The values of formation energy and mean nearest-neighbour distance in this table are calculated, not measured. They come from r2SCAN+D3(BJ) runs in the unnamed code for 8 crystals that contain sulfur. The mean atomic mass is given for reference. It follows from the formula alone.

```
crystal           formation energy (eV/atom)  mean atomic mass (u)  mean nearest-neighbour distance (Å)
H2C4SN (P2_1/c)                       0.0213                    12                                1.264
SiGeS4 (Pccm)                        −0.6259                    38                                2.179
ZrHfTi2S8 (P-1)                      −1.7168                    52                                2.455
NbSnSeS3 (Cm)                        −0.8129                    64                                2.476
BaCaW2S8 (I-4)                       −1.2130                    67                                2.339
ZrPt3S8 (P-3m1)                      −0.7805                    78                                2.410
Sb4Te4SeS (P2/m)                     −0.2031                   111                                2.952
Hf3Te2Se2S2 (C2)                     −1.4620                   113                                2.636
```

Of all entries, Sb4Te4SeS shows the largest mean nearest-neighbour distance (2.952 Å). The smallest mean nearest-neighbour distance belongs to H2C4SN (1.264 Å). Sorting by mean nearest-neighbour distance roughly sorts by mean atomic mass in the same direction. The match is not exact. Compare ZrHfTi2S8 with BaCaW2S8. The mean nearest-neighbour distance of ZrHfTi2S8 is larger, at 2.455 Å versus 2.339 Å. Its mean atomic mass, at 52 u versus 67 u, is lower all the same.